Crystals of space group Pm that contain nitrogen and their computed volume per atom, density and minimum direct gap

The table below covers 9 crystals of space group Pm that contain nitrogen. For each one it gives the volume per atom, density and minimum direct gap as I computed them with r2SCAN in VASP.

<table>
<tr><th>crystal</th><th>volume per atom (Å³)</th><th>density (g/cm³)</th><th>minimum direct gap (eV)</th></tr>
<tr><td>ScAl3N4</td><td>11.3</td><td>3.333</td><td>4.251</td></tr>
<tr><td>Si3Ge3N8</td><td>11.4</td><td>4.328</td><td>3.922</td></tr>
<tr><td>La2Sc2N3F3</td><td>15.2</td><td>5.097</td><td>2.376</td></tr>
<tr><td>HfSi3Ge2N8</td><td>12.0</td><td>5.154</td><td>3.102</td></tr>
<tr><td>ScGa3N4</td><td>12.2</td><td>5.285</td><td>2.627</td></tr>
<tr><td>AlGaIn2N4</td><td>13.2</td><td>6.006</td><td>1.042</td></tr>
<tr><td>ScIn3N4</td><td>15.3</td><td>6.025</td><td>1.045</td></tr>
<tr><td>HfGe2N4</td><td>13.8</td><td>6.550</td><td>2.114</td></tr>
<tr><td>La2Lu2N3F3</td><td>15.8</td><td>7.655</td><td>2.359</td></tr>
</table>

The minimum direct gap ranges from 1.042 eV for AlGaIn2N4 up to 4.251 eV for ScAl3N4. In general, the density goes down as the minimum direct gap goes up. Where the minimum direct gap is larger, the density tends to be lower. I'd point to La2Lu2N3F3 and AlGaIn2N4 as one exception. The minimum direct gap is 2.359 eV for La2Lu2N3F3 and 1.042 eV for AlGaIn2N4, while the density is 7.655 g/cm³ for La2Lu2N3F3 and 6.006 g/cm³ for AlGaIn2N4, so the density of La2Lu2N3F3 is higher despite its larger minimum direct gap. Replacing one element by the next one down its group (ScAl3N4 4.251 eV, ScGa3N4 2.627 eV, ScIn3N4 1.045 eV) lowers the minimum direct gap every time.